Summary of gap between filled and empty levels and maximum atomic spin moment for gallium vacancies

This memo collects calculated gap between filled and empty levels and maximum atomic spin moment for 7 gallium vacancies. The calculations were run with PBEsol in VASP 6.6.1. Structural relaxation was done in advance with PBE, and these calculations start from the relaxed structures.

| crystal | crystal structure | defect | gap between filled and empty levels (eV) | max. spin moment of an atom (μB) |
|---|---|---|---|---|
| YGa9In2N12 | P1 | Ga vacancy (site 4 of 9), cell of 23 atoms | 0.29 | 0.484 |
| GaInN2 | Pmc2_1 | Ga vacancy, cell of 31 atoms | 0.14 | 0.441 |
| Al2GaP3 | Cm | Ga vacancy (site 2 of 2), cell of 23 atoms | 0.09 | 0.223 |
| GaN | wurtzite | Ga vacancy, cell of 35 atoms | 0.04 | 0.438 |
| AlGaCu2O4 | P-3m1 | Ga vacancy, cell of 31 atoms | 0.00 | 0.237 |
| AlGa2N3 | P6_3mc | Ga vacancy (site 2 of 2), cell of 47 atoms | 0.00 | 0.424 |
| AlGaIn2N4 | I-42m | Ga vacancy, cell of 31 atoms | 0.00 | 0.170 |

In most cases, a larger gap between filled and empty levels goes together with a larger maximum atomic spin moment. Compare the Ga vacancy in Al2GaP3 and the Ga vacancy in AlGa2N3: the gap between filled and empty levels is larger for the Ga vacancy in Al2GaP3 (0.09 eV as opposed to 0.00 eV), yet the maximum atomic spin moment of the Ga vacancy in Al2GaP3 is smaller, at 0.223 μB against 0.424 μB.

At the upper end of the maximum atomic spin moment values is the Ga vacancy in YGa9In2N12, with 0.484 μB. At the lower end is the Ga vacancy in AlGaIn2N4, with 0.170 μB. Of the crystals in the table, 4 contain aluminium. Their mean maximum atomic spin moment is 0.264 μB, while the remaining crystals average 0.454 μB.